### Calculated values of longitudinal speed of sound and elastic constant C12 for crystals that contain chlorine

For 14 crystals that contain chlorine, the longitudinal speed of sound and elastic constant C12 were calculated with PBEsol using the unnamed code, and the results are given in the table.

\begin{tabular}{lrr}
\hline
crystal & longitudinal speed of sound (km/s) & C12 (GPa) \\
\hline
Rb4Br3Cl (Im-3m) & 2.8 & 7 \\
Cs4ZrGeCl12 (R-3m) & 2.4 & 7 \\
Cs6Br3ClO (R-3c) & 2.3 & 7 \\
K6MnCl8 (Fm-3m) & 3.9 & 8 \\
CsSnCl3 (cubic perovskite) & 3.4 & 10 \\
CsClO3 (R3m) & 2.7 & 12 \\
CoPtCl6 (R-3) & 4.0 & 15 \\
K2Na3Cl5 (I4/mmm) & 4.2 & 19 \\
Sr5Br8Cl2 (P4/n) & 3.4 & 23 \\
Ca5Br8Cl2 (P4/n) & 3.8 & 25 \\
NaScNCl (R3m) & 6.5 & 55 \\
LiScNCl (R3m) & 6.4 & 61 \\
ScCu2N2Cl (P-6m2) & 6.2 & 91 \\
MgZr2As3Cl (P4/mmm) & 5.3 & 91 \\
\hline
\end{tabular}

In most cases, the longitudinal speed of sound is higher where the elastic constant C12 is higher. The tendency does not hold for Sr5Br8Cl2 and K6MnCl8. With an elastic constant C12 of 23 GPa, Sr5Br8Cl2 exceeds K6MnCl8 (8 GPa), but its longitudinal speed of sound, 3.4 km/s, is lower than that of K6MnCl8, 3.9 km/s. The tendency is also broken by MgZr2As3Cl and NaScNCl. The elastic constant C12 of MgZr2As3Cl (91 GPa) is higher than that of NaScNCl (55 GPa), but the longitudinal speed of sound of MgZr2As3Cl (5.3 km/s) is lower than the 6.5 km/s reported for NaScNCl. When the table is divided into the 3 crystals that contain nitrogen and the others, mean elastic constants C12 of 69 GPa and 20 GPa are found, respectively.